**The distance to the site's neighbours, density of states near the Fermi level, substitution energy and change in volume per atom of point defects in crystals that contain cobalt**

Using VASP, the distance to the site's neighbours, density of states near the Fermi level, substitution energy and change in volume per atom of 18 point defects in crystals that contain cobalt were calculated with PBEsol. The results are set out in the table below.

| crystal | crystal structure | defect | mean distance to neighbours (Å) | DOS within 0.4 eV of the Fermi level (states/eV per atom) | substitution energy (eV) | change in volume (%) |
|---|---|---|---|---|---|---|
| Co2NiS4 | spinel | Fe-doped, cell of 28 atoms | 2.083 | 0.562 | 0.3 | −0.3 |
| GaCo3 | P6_3/mmc | Ge-doped, cell of 24 atoms | 2.492 | 1.371 | 0.0 | −0.2 |
| AlFeCo2 | Heusler | Cr-doped, cell of 32 atoms | 2.444 | 0.514 | 0.6 | 0.1 |
| TaNbCo4 | F-43m | Fe-doped, cell of 24 atoms | 2.335 | 1.437 | 0.0 | 0.2 |
| AlCo2Ni | I4/mmm | Cu-doped, cell of 32 atoms | 2.508 | 1.209 | 0.5 | 0.3 |
| Co2Mo | cubic Laves | Cu-doped, cell of 24 atoms | 2.331 | 1.559 | 0.5 | 0.4 |
| HfCo2Si2 | I4/mmm | Ge-doped, cell of 25 atoms | 2.291 | 0.558 | 0.9 | 0.8 |
| YCo4B | P6/mmm | La-doped, cell of 36 atoms | 3.109 | 1.129 | 0.5 | 0.8 |
| Al2CoNi | P4/mmm | Ru-doped, cell of 32 atoms | 2.496 | 0.513 | −0.2 | 1.1 |
| Al4CoNi3 | P4/mmm | Rh-doped, cell of 32 atoms | 2.513 | 0.466 | −0.8 | 1.2 |
| CoMo3B3 | Cmcm | Pd-doped, cell of 42 atoms | 2.145 | 0.455 | 1.3 | 1.3 |
| Co5NiS8 | F-43m | Au-doped, cell of 56 atoms | 2.327 | 0.586 | 1.3 | 1.4 |
| CoNiO2 | R-3m | Cu-doped, cell of 28 atoms | 1.973 | 0.747 | 1.7 | 1.6 |
| Hf4Co7Ge6 | Im-3m | Zn-doped, cell of 34 atoms | 2.559 | 0.536 | 2.0 | 1.9 |
| Co | Fd-3m | Ag-doped, cell of 24 atoms | 2.762 | 1.229 | 0.7 | 2.0 |
| CoNiSn4 | P4/mmm | Ag-doped, cell of 24 atoms | 2.802 | 0.450 | 1.1 | 3.1 |
| Co2NiRuSi8 | P4/mmm | Al-doped, cell of 24 atoms | 2.551 | 0.278 | 2.2 | 4.0 |
| Co9S8 | Fm-3m | Ga-doped, cell of 34 atoms | 2.454 | 0.539 | 2.0 | 4.3 |

No crystal in the table exceeds Al-doped Co2NiRuSi8 in substitution energy, which reaches 2.2 eV there, and none falls below Rh-doped Al4CoNi3, at −0.8 eV. Crystals with a larger change in volume per atom mostly have a higher substitution energy as well. The tendency has exceptions. One is Rh-doped Al4CoNi3, which has a larger change in volume per atom than Cr-doped AlFeCo2 (1.2 % against 0.1 %) but a substitution energy of −0.8 eV, lower than the 0.6 eV of Cr-doped AlFeCo2. The mean substitution energy is 0.0 eV for the 4 crystals that contain aluminium and 1.0 eV for the rest of the table. All defects considered here are neutral. Their energies are given for atoms exchanged with the pure elements.